For 7 crystals that contain manganese, the degrees of spin polarisation near the Fermi level were calculated with AM05 using VASP, and the results are collected below. Before the property calculations, each structure was relaxed with r2SCAN. The listed mean atomic mass derives from composition alone, not from the calculations.

| crystal | structure | degree of spin polarisation (%) | mean atomic mass (u) |
|---|---|---|---|
| Mn2SiGe | P2_1 | 8.1 | 53 |
| MnB | I4_1/amd | 25.8 | 33 |
| MnCo5Ni2 | I4/mmm | 41.7 | 58 |
| Sr2MnO3 | Immm | 29.1 | 46 |
| La2MnAlSe6 | Fm-3m | 75.8 | 83 |
| MnCo5Pt2 | I4/mmm | 47.4 | 92 |
| MnCo5Pd2 | I4/mmm | 63.6 | 70 |

Values of degree of spin polarisation near the Fermi level range from 8.1 % for Mn2SiGe to 75.8 % for La2MnAlSe6. A higher degree of spin polarisation near the Fermi level mostly goes with a higher mean atomic mass, though not in every case.

Exceptions exist. One is MnB, whose degree of spin polarisation near the Fermi level of 25.8 % is higher than the 8.1 % of Mn2SiGe, while its mean atomic mass of 33 u is lower than the 53 u of Mn2SiGe. No monotonic trend in degree of spin polarisation near the Fermi level appears down the group: MnCo5Ni2 41.7 %, MnCo5Pd2 63.6 %, MnCo5Pt2 47.4 %.